For 12 crystals of space group Pm, the density, band gap and mean nearest-neighbour distance were computed with PBE in VASP. The table shows them.

| crystal | density (g/cm³) | band gap (eV) | mean nearest-neighbour distance (Å) |
|---|---|---|---|
| KNaTe2H2 | 3.0 | 2.158 | 2.1594 |
| Al2GaInP4 | 3.4 | 1.322 | 2.3989 |
| ZrSiC2 | 4.7 | 0.213 | 1.9781 |
| Zn4TeSeS2 | 4.8 | 0.852 | 2.4172 |
| In10SbAsP8 | 4.8 | 0.000 | 2.5935 |
| Y2AlGa3In2N8 | 5.5 | 0.920 | 2.0222 |
| CdSnPbS3 | 5.8 | 0.216 | 2.6940 |
| BiSb3Te4Se2 | 6.1 | 0.447 | 2.9313 |
| Ni2PdPtSi4 | 8.0 | 0.000 | 2.3621 |
| Ti2PdPtGe4 | 8.4 | 0.000 | 2.6030 |
| Ni3Pt5Si7Ge | 10.2 | 0.000 | 2.3818 |
| PdPt3Ge4 | 12.1 | 0.000 | 2.5156 |

Split the table by whether the crystals contain tellurium: the 3 that do average 1.152 eV in band gap, the others 0.297 eV. The band gap and the density mostly run opposite: where the band gap is larger, the density tends to be lower. Not every pair follows the tendency. BiSb3Te4Se2 has a larger band gap than In10SbAsP8 (0.447 eV against 0.000 eV), yet its density of 6.1 g/cm³ is higher than the 4.8 g/cm³ of In10SbAsP8. Likewise, the band gap of Y2AlGa3In2N8 is larger than that of ZrSiC2 (0.920 eV and 0.213 eV), yet its density is higher, with 5.5 g/cm³ for Y2AlGa3In2N8 and 4.7 g/cm³ for ZrSiC2.